Computed maximum shift of a host atom and outward shift of the neighbours for point defects in crystals that contain sulfur

The table lists the maximum shift of a host atom and outward shift of the neighbours of 12 point defects in crystals that contain sulfur, calculated with PET-MAD-S 1.6+D3(BJ) in UPET.

| crystal | crystal structure | defect | max. shift of a host atom (Å) | mean outward shift of neighbours (Å) |
|---|---|---|---|---|
| Ga4SeS3 | P3m1 | Ga vacancy (site 1 of 4), cell of 31 atoms | 1.78 | -0.634 |
| Sb4Se3S3 | Pm | S vacancy (site 2 of 6), cell of 39 atoms | 0.77 | -0.163 |
| GaCuSeS | I2_12_12_1 | S vacancy, cell of 31 atoms | 0.63 | 0.076 |
| AgAsS2 | R-3 | S-on-As antisite, cell of 24 atoms | 0.50 | 0.114 |
| Ga7InSe7S | P3m1 | Se vacancy (site 1 of 7), cell of 47 atoms | 0.32 | -0.318 |
| Ga2SeS | P3m1 | Se vacancy (site 1 of 2), cell of 31 atoms | 0.28 | -0.264 |
| Zn2BeTeS2 | Imm2 | Te-on-S antisite (next to 4 Zn), cell of 30 atoms | 0.25 | 0.215 |
| W2TeS3 | P3m1 | S-on-W antisite (next to 3 S and 3 Te), cell of 24 atoms | 0.12 | 0.081 |
| Mo2SeS3 | P3m1 | S vacancy (site 2 of 3), cell of 23 atoms | 0.09 | 0.056 |
| Ga4Se3S | P3m1 | Se-on-S antisite, cell of 32 atoms | 0.04 | 0.036 |
| WMoSe2S2 | P3m1 | S-on-Se antisite (site 3 of 4), cell of 36 atoms | 0.03 | -0.032 |
| WMoTe2SeS | Cm | Mo-on-W antisite (site 2 of 2), cell of 24 atoms | 0.02 | 0.005 |

- The smallest maximum shift of a host atom, 0.02 Å, belongs to the Mo-on-W antisite in WMoTe2SeS, and the largest, 1.78 Å, to the Ga vacancy in Ga4SeS3.
- Ranked by outward shift of the neighbours, the crystals show no orderly sequence in maximum shift of a host atom.
- Crystals that contain molybdenum, 3 in number, average 0.05 Å in maximum shift of a host atom, while the remainder average 0.52 Å.